We calculated the band gaps of 7 crystals that contain lutetium with RPBE, using VASP. The results are shown in the table below. The atomic positions and cell shapes come from an earlier relaxation with PBEsol. The column with the mean atomic mass is different from the others, because it depends only on the formula and not on any calculation.

```
crystal,mean atomic mass (u),band gap (eV)
LuCoRh (Imma),112,0.000
LuMnRh2 (Heusler),109,0.000
LuFe2 (cubic Laves),96,0.000
Lu3InN4 (C2/m),87,1.276
Lu2Zr2O7 (Fd-3m),59,2.434
LuGaO3 (Cm),59,2.078
LuScGa2O6 (Cm),46,2.671
```

If we pick out the 3 crystals that contain oxygen, their mean band gap comes to 2.394 eV. The others have a mean band gap of 0.319 eV. There is a tendency in the table: where the band gap is larger, the mean atomic mass is usually lower. It is a tendency, not a strict law, so some crystals may not follow it.